The shear modulus, elastic constant C12 and mean nearest-neighbour distance of 6 crystals that contain molybdenum were calculated with PET-OMAD-S in UPET 0.3.1 and are listed below.

\begin{tabular}{lrrrr}
\hline
crystal & structure & shear modulus (GPa) & C12 (GPa) & mean nearest-neighbour distance (Å) \\
\hline
W5Mo4 & P-3m1 & 108 & 207.1 & 2.7194 \\
Nb2MoCN2 & P3m1 & 63 & 192.6 & 2.1547 \\
TiAlWMo & F-43m & 33 & 186.3 & 2.7075 \\
AuIrMo6 & Pm-3 & 93 & 163.1 & 2.5408 \\
Ba2WMoO8 & I-4 & 25 & 55.2 & 1.9408 \\
Li2MoSnO6 & R3 & 82 & 53.5 & 1.9316 \\
\hline
\end{tabular}

In most cases, the crystal with the larger mean nearest-neighbour distance also has the higher elastic constant C12. This does not hold for TiAlWMo and Nb2MoCN2. The mean nearest-neighbour distance of TiAlWMo, 2.7075 Å, exceeds the 2.1547 Å of Nb2MoCN2, but the elastic constant C12 of TiAlWMo is lower: 186.3 GPa against 192.6 GPa.